### Point defects in crystals that contain oxygen: calculated gap between filled and empty levels and maximum atomic spin moment

For 14 point defects in crystals that contain oxygen, the gap between filled and empty levels and maximum atomic spin moment given below were obtained from TASK calculations performed with VASP. All structures used here were relaxed beforehand with r2SCAN.

```
crystal,crystal structure,defect,gap between filled and empty levels (eV),max. spin moment of an atom (μB)
MgZnAl2Ga2O8,Imm2,"Mg-on-Ga antisite, cell of 28 atoms",0.0,0.1
Sc2O3,C2/m,"Cd-doped, cell of 45 atoms",0.0,0.2
Al2O3,C2/m,"Pb-doped, cell of 40 atoms",0.6,0.2
HfSiO4,I4_1/amd,"Br-doped, cell of 36 atoms",2.4,0.3
In2Si2O7,C2/m,"Pb-doped, cell of 33 atoms",0.6,0.3
BeO,wurtzite,"P-doped, cell of 72 atoms",0.0,0.4
SrSiO3,C2/c,"B-doped, cell of 30 atoms",1.1,0.4
Sr3V2O8,R-3m,16.7% In,0.6,0.5
WO3,P6/mmm,16.7% Pt,0.0,0.6
NbAlO4,C2/m,"Hf-doped, cell of 36 atoms",0.8,0.6
SiO2,P4_12_12,"Pd-doped, cell of 24 atoms",0.3,0.8
Li3AlGa2O6,C2/m,"Ni-doped, cell of 48 atoms",1.0,1.0
NiMoO4,P2/c,"Cu-doped, cell of 24 atoms",0.2,1.7
TiVO3,R3c,"Mn-doped, cell of 40 atoms",0.6,4.5
```

No clear relation between the gap between filled and empty levels and the maximum atomic spin moment is apparent in these data. The maximum atomic spin moment ranges from 0.1 μB for the Mg-on-Ga antisite in MgZnAl2Ga2O8 to 4.5 μB for Mn-doped TiVO3.